## A table of band gap, ionisation energy and electron affinity for single layers

In this section we turn to 12 single layers, whose band gap, ionisation energy and electron affinity were calculated with LDA using GPAW and are set out in the table below. All structures had first been relaxed with PBE, and the present calculations were carried out on these relaxed structures.

```
crystal	band gap (eV)	ionisation energy (eV)	electron affinity (eV)
Bi2Sb2Se3S3	0.5	6.02	5.546
SiGeSn2S8	0.6	6.64	6.011
GeO	1.9	5.67	3.798
MnPtSe2S2	0.2	5.86	5.622
ZrS2	1.1	6.63	5.550
Si4Sn2As3P3	1.5	5.52	3.984
GaSe	1.7	5.79	4.126
ScBiS3	2.0	6.73	4.720
MoS3	1.0	6.46	5.423
BiAsS3	0.9	6.38	5.487
ZrHfTiS6	0.6	6.40	5.793
BiSbI6	2.3	6.32	4.059
```

The largest band gap in the table belongs to BiSbI6 and the smallest to MnPtSe2S2, the two values being 2.3 eV and 0.2 eV. A tendency can be seen between the two properties, in that a larger electron affinity usually comes with a smaller band gap. The tendency does not hold everywhere. Compared with Si4Sn2As3P3, ScBiS3 has the larger electron affinity (4.720 eV against 3.984 eV) but a band gap that is larger, 2.0 eV against 1.5 eV. The comparison of SiGeSn2S8 with MnPtSe2S2 also runs against the trend. With an electron affinity of 6.011 eV, SiGeSn2S8 exceeds the 5.622 eV of MnPtSe2S2 and thus has the larger electron affinity, but its band gap (0.6 eV) is larger than the value of 0.2 eV obtained for MnPtSe2S2. MnPtSe2S2, with an electron affinity of 5.622 eV, and ZrS2, with 5.550 eV, are hardly to be told apart by this measure, but their band gaps, 0.2 eV and 1.1 eV, are clearly different.